The table below lists the maximum zone-centre phonon frequency without LO shift and density of 19 crystals of four elements, calculated with MACE-MPA-0+D3(BJ) in MACE 0.3.16. The column with the mean atomic mass is derived from the formula and not from any calculation.

| crystal | mean atomic mass (u) | max. phonon at Γ, no LO shift (cm⁻¹) | density (g/cm³) |
|---|---|---|---|
| NaTeHO4 (P2_1/c) | 30.80 | 2594.65 | 3.71 |
| Na2NbAsO6 (R32) | 30.98 | 848.40 | 3.69 |
| Li2TaPO6 (P4/m) | 32.18 | 908.43 | 5.55 |
| Al2HgSiO6 (P-3m1) | 37.86 | 867.68 | 5.70 |
| Ba2CaB2O6 (R-3m) | 39.30 | 1176.71 | 4.64 |
| Ba2SrTi3O9 (Pm) | 43.32 | 803.74 | 5.65 |
| Ba2Ti3SnO9 (P4/mmm) | 45.40 | 694.61 | 5.97 |
| KLaRu2O6 (Amm2) | 47.61 | 606.16 | 6.38 |
| La2CrFeO6 (R-3) | 48.17 | 547.15 | 6.57 |
| BaSc2HfO6 (P4/mmm) | 50.17 | 860.82 | 6.40 |
| LaScTa2O8 (C2) | 56.15 | 781.51 | 7.47 |
| Sr2HfSnO6 (I4/m) | 56.84 | 764.89 | 6.98 |
| CaZr3Pb2O9 (P4mm) | 58.14 | 790.54 | 6.54 |
| ZrSnPb2O6 (R3m) | 72.03 | 743.71 | 8.25 |
| LiIn2AuSe4 (I-4) | 93.68 | 365.46 | 5.92 |
| Sb2TeSeS (R3m) | 96.43 | 235.20 | 6.02 |
| Ta2InBiSe8 (P2) | 109.79 | 195.57 | 7.37 |
| InSb3Te3Se3 (Cm) | 109.98 | 185.12 | 6.40 |
| GaTlTeSe (R3m) | 120.17 | 230.22 | 6.67 |

Of all entries, NaTeHO4 shows the highest maximum zone-centre phonon frequency without LO shift and InSb3Te3Se3 the lowest, with values of 2594.65 cm⁻¹ and 185.12 cm⁻¹. For most pairs of crystals, the one with the higher maximum zone-centre phonon frequency without LO shift has the lower mean atomic mass.

The comparison of CaZr3Pb2O9 with KLaRu2O6 departs from the trend: the maximum zone-centre phonon frequency without LO shift is 790.54 cm⁻¹ for CaZr3Pb2O9 and 606.16 cm⁻¹ for KLaRu2O6, but the mean atomic mass is 58.14 u and 47.61 u, so CaZr3Pb2O9 has the higher value. Of the crystals in the table, 5 contain selenium. Their mean maximum zone-centre phonon frequency without LO shift is 242.31 cm⁻¹, against 927.79 cm⁻¹ for the others.